Maximum atomic spin moment and maximum gap near the Fermi level of point defects in crystals that contain lithium

Each of the 9 point defects in crystals that contain lithium in the table was calculated with HSE06 in VASP 6.6.1, and the columns give the maximum atomic spin moment and maximum gap near the Fermi level that came out. The crystal structures were relaxed beforehand with r2SCAN, a different method from the one used for these values.

```
crystal	crystal structure	defect	max. spin moment of an atom (μB)	max. gap near the Fermi level (eV)
Li2MnN2	P-3m1	6.25% C	3.170	1.12
Li3BiO4	P2/c	12.5% F	0.239	1.69
LiNbO3	R3c	Ga-doped, cell of 40 atoms	0.532	2.57
LiC	Immm	P-doped, cell of 32 atoms	0.216	2.68
Li2ZrTeO6	R3	V-doped, cell of 40 atoms	0.272	3.11
LiZnPS4	I-4	Ge-doped, cell of 35 atoms	0.111	3.74
Li2O	Pnma	6.25% P	0.331	4.02
LiHF2	R-3m	S-doped, cell of 32 atoms	0.562	5.47
Li2SiO3	Cmc2_1	Al-doped, cell of 36 atoms	0.402	5.51
```

We looked for a trend between the maximum atomic spin moment and the maximum gap near the Fermi level here and found none worth stating. The maximum gap near the Fermi level spans the range from 1.12 eV for Li2MnN2 with 6.25% C to 5.51 eV for Al-doped Li2SiO3.